For 8 crystals of space group P3m1, the minimum direct gap and volume per atom were calculated with PBE+D3 using CP2K. The values are given below.

| crystal | minimum direct gap (eV) | volume per atom (Å³) |
|---|---|---|
| KLiSO | 0.53 | 20.634 |
| Al6AsP5 | 2.33 | 20.995 |
| Zn5SnS6 | 0.89 | 21.302 |
| GaIn2P3 | 0.44 | 24.313 |
| Ga4TeSe3 | 0.45 | 26.797 |
| GaInSe2 | 0.30 | 27.744 |
| Zn2CdTe3 | 0.79 | 30.824 |
| Al2InSb3 | 0.58 | 31.785 |

In terms of minimum direct gap, Al6AsP5 comes out on top with 2.33 eV, and GaInSe2 at the bottom with 0.30 eV. Within this table, volume per atom cannot be predicted from minimum direct gap in any evident way. The 3 crystals that contain gallium have a mean minimum direct gap of 0.40 eV. For the remaining crystals it is 1.02 eV.